### Calculated density, formation energy and mean nearest-neighbour distance of crystals of three elements

We begin with a table of 13 crystals of three elements, giving the density, formation energy and mean nearest-neighbour distance of each as calculated with PBE in the program Quantum ESPRESSO.

| crystal | density (g/cm³) | formation energy (eV/atom) | mean nearest-neighbour distance (Å) |
|---|---|---|---|
| TiNi2Au (Heusler) | 11.001 | -0.31 | 2.609 |
| HfTi3Si8 (C222) | 5.140 | -0.53 | 2.557 |
| MnFe3Ni4 (I4/mmm) | 8.238 | -0.04 | 2.528 |
| Al5InP6 (Cm) | 2.780 | -0.56 | 2.390 |
| Co2PtSi6 (I4/mmm) | 6.405 | -0.46 | 2.336 |
| Co2PdSi6 (I4/mmm) | 5.235 | -0.38 | 2.332 |
| ZnIr2C2 (I4/mmm) | 13.092 | 0.65 | 2.197 |
| HfTi2N3 (I4/mmm) | 8.374 | -1.72 | 2.107 |
| HfSn3O8 (Immm) | 7.227 | -2.02 | 2.095 |
| Si2GeC (P6_3mc) | 3.777 | 0.36 | 2.050 |
| Zn2CdO3 (Cm) | 5.868 | -1.25 | 2.030 |
| ZnWF6 (R-3) | 5.273 | -2.21 | 1.995 |
| SiBC (P-6m2) | 2.876 | 0.47 | 1.950 |

No clear tendency links the mean nearest-neighbour distances to the formation energies of these crystals. Si2GeC and Zn2CdO3 have almost the same mean nearest-neighbour distance, 2.050 Å and 2.030 Å, but clearly different formation energies: 0.36 eV/atom and -1.25 eV/atom.